This table holds calculated values, not measured ones: the maximum atomic spin moment, volume per atom and formation energy of 13 crystals that contain arsenic, obtained with PBE+U in VASP. Unlike the other columns, the mean atomic mass follows from the formula alone.

```
crystal               max. spin moment of an atom (μB)  mean atomic mass (u)  volume per atom (Å³)  formation energy (eV/atom)
La3GdAsP7 (Cc)                                    6.89                 72.14                  22.8                      -1.081
Mn2FeAs2O9 (I4cm)                                 4.54                 32.83                  15.7                      -1.680
NbNi2AsO7 (Cm)                                    1.80                 36.11                  13.0                      -1.952
KFeAs3O9 (R3)                                     3.76                 33.12                  18.1                      -1.774
Na3Eu3GaAs4 (P6_3mc)                              6.75                 81.30                  27.5                      -0.826
V2As2O7 (P2_1/c)                                  2.68                 33.07                  12.9                      -1.899
Sr11Gd3In3As12 (R3)                               6.92                 92.38                  28.9                      -1.033
LiCrAsO4 (Pnma)                                   3.73                 28.26                  11.6                      -2.012
Y2MnAsO7 (Imma)                                   3.90                 38.15                  11.7                      -2.896
Ni3As4O14 (P-1)                                   1.76                 33.32                  12.6                      -1.426
CsMnAs3O9 (R3)                                    4.62                 39.76                  20.0                      -1.863
NaVAs2O7 (C2)                                     1.88                 30.52                  12.9                      -1.999
K2MnAs2O7 (P-42_1m)                               4.60                 32.91                  17.8                      -2.017
```

Crystals with a larger volume per atom mostly have a larger maximum atomic spin moment as well. The tendency does not hold for NbNi2AsO7 and Y2MnAsO7. The volume per atom of NbNi2AsO7 is 13.0 Å³ and that of Y2MnAsO7 is 11.7 Å³, but the maximum atomic spin moment of NbNi2AsO7, 1.80 μB, is smaller than the 3.90 μB of Y2MnAsO7. The tendency is likewise broken by KFeAs3O9 and Mn2FeAs2O9: the volume per atom is larger for KFeAs3O9 (18.1 Å³) than for Mn2FeAs2O9 (15.7 Å³), but the maximum atomic spin moment is smaller for KFeAs3O9 (3.76 μB) than for Mn2FeAs2O9 (4.54 μB). The 10 crystals that contain oxygen have a mean volume per atom of 14.6 Å³, the others one of 26.4 Å³.